## Ionisation energy and electron affinity across films that contain sulfur

What follows is a table of 9 films that contain sulfur. The ionisation energy and electron affinity in it were calculated at the PBE+D3 level with VASP. The crystal structures were relaxed beforehand with PBEsol, not with the method used for these values.

| crystal | crystal structure | film | ionisation energy (eV) | electron affinity (eV) |
|---|---|---|---|---|
| CdSO4(100) | Pmn2_1 | 13.0 Å | 7.624 | 4.590 |
| AlInS3(11-20) | R3c | 12.6 Å | 6.113 | 5.017 |
| Zn2CdHgS4(010) | Cm | 5.9 Å | 6.004 | 3.957 |
| SnS2(001) | Fd-3m | 7.8 Å | 5.965 | 4.887 |
| ZnS(10-10) | wurtzite | 6.6 Å | 5.924 | 3.479 |
| AlAgS2(11-20) | P3m1 | 15.7 Å | 5.751 | 4.144 |
| Cd2HgSeS2(11-20) | P3m1 | 4.2 Å | 5.673 | 3.922 |
| Cd5TeSe2S2(100) | I-4m2 | 8.6 Å | 5.341 | 4.210 |
| Cu2SnS3(010) | Cc | 17.2 Å | 4.930 | 4.844 |

In this table I can't see any clear relation between electron affinity and ionisation energy. In this set, CdSO4(100) has the highest ionisation energy, 7.624 eV, and Cu2SnS3(010) the lowest, 4.930 eV.